## Density, mean nearest-neighbour distance, lattice parameter c and effective electron mass across crystals of space group R-3m that contain nitrogen, as calculated

The table below lists the density, mean nearest-neighbour distance, lattice parameter c and effective electron mass of 13 crystals of space group R-3m that contain nitrogen, all calculated with r2SCAN in GPAW.

| crystal | density (g/cm³) | mean nearest-neighbour distance (Å) | c (Å) | electron mass (mₑ) |
|---|---|---|---|---|
| NaSbN2 | 5.8 | 2.2378 | 17.1904 | 0.218 |
| GaInN2 | 8.0 | 2.1923 | 15.4517 | 0.254 |
| GaAlN2 | 5.8 | 2.0563 | 14.3578 | 0.329 |
| TaCuN2 | 9.1 | 1.9148 | 17.4429 | 0.347 |
| TaAgN2 | 9.8 | 2.0955 | 18.9001 | 0.372 |
| MgGeN2 | 5.5 | 2.0753 | 14.8906 | 0.407 |
| SnCN2 | 4.1 | 1.5653 | 15.0833 | 0.447 |
| ScGaN2 | 5.7 | 2.1693 | 14.8507 | 0.512 |
| NaTaN2 | 8.1 | 2.2040 | 16.9359 | 0.631 |
| NaNbN2 | 5.0 | 2.2032 | 16.9069 | 0.639 |
| RbN3 | 2.3 | 1.6329 | 16.5878 | 0.940 |
| KN3 | 1.7 | 1.5905 | 16.2351 | 1.045 |
| NaN3 | 1.9 | 1.5018 | 15.2636 | 1.472 |

As a rule, though not without exceptions, the density is lower where the effective electron mass is larger. The rule does not hold for every pair. TaAgN2 has a larger effective electron mass than NaSbN2 (0.372 mₑ against 0.218 mₑ), yet a higher density (9.8 g/cm³ against 5.8 g/cm³). NaTaN2 and MgGeN2 likewise do not follow the rule. The effective electron mass of NaTaN2 is 0.631 mₑ and thus larger than that of MgGeN2 at 0.407 mₑ, whereas the density of NaTaN2, 8.1 g/cm³, is higher than that of MgGeN2, 5.5 g/cm³. NaSbN2 has the smallest effective electron mass in the set, 0.218 mₑ, while that of NaN3 is the largest, at 1.472 mₑ.